For 15 crystals that contain molybdenum, the table gives minimum direct gap and volume per atom. Everything in it was computed with rev-vdW-DF2 in Quantum ESPRESSO. The mean atomic mass is taken from the formula, not from any of the calculations.

```
crystal	mean atomic mass (u)	minimum direct gap (eV)	volume per atom (Å³)
Mo3TeSe5 (Cm)	90.0	1.261	21.459
WMo3Se8 (P-6m2)	92.0	1.309	20.594
Mo2Te3Se (P2_1/m)	108.9	0.885	24.482
W3MoS8 (P-6m2)	75.3	1.476	17.969
W3MoTeSe7 (P3m1)	110.7	0.977	21.202
MoTeS (P6_3mc)	85.2	1.333	21.238
Mo4Te2Se3S3 (P3m1)	81.0	0.783	20.687
W3MoS8 (Imm2)	75.3	1.524	18.020
Mo4Te7S (Pm)	109.1	0.752	24.653
WMoO6 (Amm2)	47.0	0.940	12.726
Mo4Te4Se3S (Pm)	96.9	0.938	22.693
WMoS4 (Cm)	68.0	1.588	17.954
Mo4Se5S3 (Cm)	72.9	1.371	19.620
MoTeSe (P-3m1)	100.8	1.237	22.998
MoTeSe (Pm)	100.8	0.798	23.183
```

As a rule, a larger volume per atom goes along with a higher mean atomic mass in this table, though it doesn't hold for every pair. One exception is MoTeSe (P-3m1) compared with W3MoTeSe7: the volume per atom of MoTeSe (P-3m1) is larger (22.998 Å³ against 21.202 Å³), but its mean atomic mass is lower, at 100.8 u against 110.7 u.

A similar volume per atom doesn't mean a similar mean atomic mass here. W3MoTeSe7 and MoTeS have 21.202 Å³ and 21.238 Å³, but 110.7 u and 85.2 u. The 9 crystals that contain tellurium have a mean volume per atom of 22.511 Å³. The rest come to 17.814 Å³.